Data on band gap and mean nearest-neighbour distance for films that contain gallium

Calculations with HSE06 in VASP give the band gap and mean nearest-neighbour distance of 8 films that contain gallium, collected in the table.

| crystal | crystal structure | film | band gap (eV) | mean nearest-neighbour distance (Å) |
|---|---|---|---|---|
| AlGa2As2P(010) | Imm2 | 17.8 Å | 1.58 | 2.3926 |
| ScGaN2(10-10) | R-3m | 3.6 Å | 1.72 | 1.9590 |
| Al4GaAsP4(010) | Cm | 5.8 Å | 1.10 | 2.3452 |
| Ga4CdSb4S(11-20) | R3m | 8.6 Å | 1.47 | 2.5587 |
| Ga2In3P5(100) | I-4m2 | 4.0 Å | 2.23 | 2.3894 |
| GaSiO3(11-20) | P-31m | 7.0 Å | 4.68 | 1.7440 |
| GaBN2(11-20) | P3m1 | 5.7 Å | 3.16 | 1.5498 |
| Al3Ga3Sb2As3P(010) | Cm | 12.3 Å | 1.42 | 2.4471 |

A larger mean nearest-neighbour distance mostly goes with a smaller band gap. Compared with Al4GaAsP4(010), AlGa2As2P(010) has a larger mean nearest-neighbour distance, 2.3926 Å against 2.3452 Å, and nevertheless a larger band gap, 1.58 eV against 1.10 eV. At the extremes of band gap lie GaSiO3(11-20), with 4.68 eV, and Al4GaAsP4(010), with 1.10 eV.